Using VASP with r2SCAN, I calculated the density of states near the Fermi level and defect formation energy of 8 carbon interstitials, as listed below.

```
crystal     crystal structure                            defect  DOS within 0.4 eV of the Fermi level (states/eV per atom)  defect formation energy (eV)
Nb2MoN3                  Cmcm  C interstitial, cell of 37 atoms                                                      0.288                           4.5
HfTaNbC3                 I4mm  C interstitial, cell of 31 atoms                                                      0.267                           4.5
ZrHfN2                   R-3m  C interstitial, cell of 29 atoms                                                      0.271                           4.1
FeCu2SnSe4              I-42m  C interstitial, cell of 33 atoms                                                      0.217                           3.6
Tl2Au                  I4/mcm  C interstitial, cell of 25 atoms                                                      0.394                           3.6
TiNbAlC                 P-3m1  C interstitial, cell of 33 atoms                                                      0.357                           1.4
HfTiSi2Ge2               F222  C interstitial, cell of 37 atoms                                                      0.323                           1.4
V2H                  I4_1/amd  C interstitial, cell of 25 atoms                                                      0.525                          -0.7
```

- The C interstitial in V2H had the highest density of states near the Fermi level in the table (0.525 states/eV per atom), and the C interstitial in FeCu2SnSe4 had the lowest density of states near the Fermi level (0.217 states/eV per atom).
- The density of states near the Fermi level and the defect formation energy tended to move in opposite directions: where the density of states near the Fermi level was higher, the defect formation energy was mostly lower.
- One exception was the C interstitial in Nb2MoN3: its density of states near the Fermi level was higher than that of the C interstitial in FeCu2SnSe4 (0.288 states/eV per atom against 0.217 states/eV per atom), yet its defect formation energy was higher (4.5 eV against 3.6 eV).